Calculated density of states near the Fermi level and outward shift of the neighbours of point defects in crystals that contain zirconium

For each of 7 point defects in crystals that contain zirconium, the table records the density of states near the Fermi level and outward shift of the neighbours as calculated with r2SCAN in VASP.

```
crystal,crystal structure,defect,DOS within 0.4 eV of the Fermi level (states/eV per atom),mean outward shift of neighbours (Å)
Zr3Sn,Pm-3n,"Sn-on-Zr antisite, cell of 32 atoms",1.10,0.023
ZrZn,CsCl type,"Zr vacancy, cell of 31 atoms",0.57,-0.081
Zr6AlSn,Pm-3,"Zr-on-Sn antisite, cell of 32 atoms",1.09,-0.035
ZrZn2,cubic Laves,"Zn-on-Zr antisite, cell of 24 atoms",0.73,0.003
ZrP,rock salt,"Zr vacancy, cell of 31 atoms",0.43,-0.051
Zr2InC,P6_3/mmc,"Zr-on-In antisite, cell of 32 atoms",0.43,0.005
ZrTiN2,Cmmm,"Zr vacancy (site 1 of 2), cell of 31 atoms",0.36,0.060
```

Of the crystals listed, the Sn-on-Zr antisite in Zr3Sn has the highest density of states near the Fermi level, at 1.10 states/eV per atom, and the Zr vacancy in ZrTiN2 the lowest, at 0.36 states/eV per atom. No consistent connection between the density of states near the Fermi level and the outward shift of the neighbours can be seen among these crystals. The densities of states near the Fermi level of the Sn-on-Zr antisite in Zr3Sn and the Zr-on-Sn antisite in Zr6AlSn, 1.10 states/eV per atom and 1.09 states/eV per atom, are nearly equal, whereas their outward shifts of the neighbours, 0.023 Å and -0.035 Å, are distinctly apart.